Calculated values of mean nearest-neighbour distance, band gap and formation energy for crystals of 5 elements

Listed below are the mean nearest-neighbour distance, band gap and formation energy of 11 crystals of 5 elements, each computed at the r2SCAN level with VASP 6.6.1.

```
crystal         structure  mean nearest-neighbour distance (Å)  band gap (eV)  formation energy (eV/atom)
CoNi2PdSi2Ge2        Pmm2                               2.3556           0.00                       -0.24
Al2GaIn5Sb2As6         Pm                               2.5803           0.00                       -0.35
TiNbAl2W2C2          P3m1                               2.2863           0.00                       -0.43
ZnCu2GeSe2S2           C2                               2.3089           0.44                       -0.50
ZnBeCdHgS4             Cm                               2.3030           1.21                       -0.70
ZrHfTi2Si3Ge           Pm                               2.5596           0.00                       -0.80
LaAg2SbSe2O2         P4mm                               2.5201           0.23                       -1.42
K2Al2TeSO2           Pmm2                               2.1975           0.00                       -1.64
LaScTiSnO6          F-43m                               2.1263           2.71                       -3.09
LaTiAlPbO6         P4/nmm                               2.0671           1.94                       -3.10
BaSrHfSnO6         P4_2/m                               2.2032           4.91                       -3.13
```

Grouping the crystals showed that the 5 that contain oxygen had an average band gap of 1.96 eV, while the remaining ones had an average of 0.28 eV. Crystals with a larger band gap generally had a lower formation energy, although the trend was not strict. For ZnCu2GeSe2S2 and K2Al2TeSO2, the relation was reversed: ZnCu2GeSe2S2 had the larger band gap (0.44 eV, compared with 0.00 eV), yet its formation energy (-0.50 eV/atom) was higher than that of K2Al2TeSO2 (-1.64 eV/atom). ZnBeCdHgS4 and LaAg2SbSe2O2 also ran counter to the tendency, in that ZnBeCdHgS4 had a larger band gap than LaAg2SbSe2O2 (1.21 eV and 0.23 eV, respectively) but a formation energy that was higher (-0.70 eV/atom compared with -1.42 eV/atom).